Calculated values of the defect formation energy and gap between filled and empty levels follow for 6 point defects in crystals that contain germanium. The method is PBE, and the program is ABINIT.

| crystal | crystal structure | defect | defect formation energy (eV) | gap between filled and empty levels (eV) |
|---|---|---|---|---|
| Ge2SnN4 | Pm | Ge-on-Sn antisite (site 2 of 2), cell of 28 atoms | -1.4 | 0.9 |
| ZnGeN2 | R-3m | Ge-on-Zn antisite, cell of 28 atoms | 1.2 | 0.4 |
| SiGe3 | P3m1 | Ge vacancy (site 5 of 6), cell of 31 atoms | 2.2 | 0.0 |
| Si5Ge6Sn | Cm | Si vacancy (site 2 of 5), cell of 35 atoms | 2.6 | 0.0 |
| Si3Ge | R-3m | Si vacancy (next to 4 Si), cell of 31 atoms | 3.1 | 0.0 |
| In2SiGeO7 | Cm | O vacancy (site 2 of 5), cell of 32 atoms | 3.2 | 2.0 |

The defect formation energy ranges from -1.4 eV for the Ge-on-Sn antisite in Ge2SnN4 to 3.2 eV for the O vacancy in In2SiGeO7. For these crystals, the defect formation energy gives no clear indication of the gap between filled and empty levels. Convention: neutral defects, with energies for atoms exchanged with the pure elements.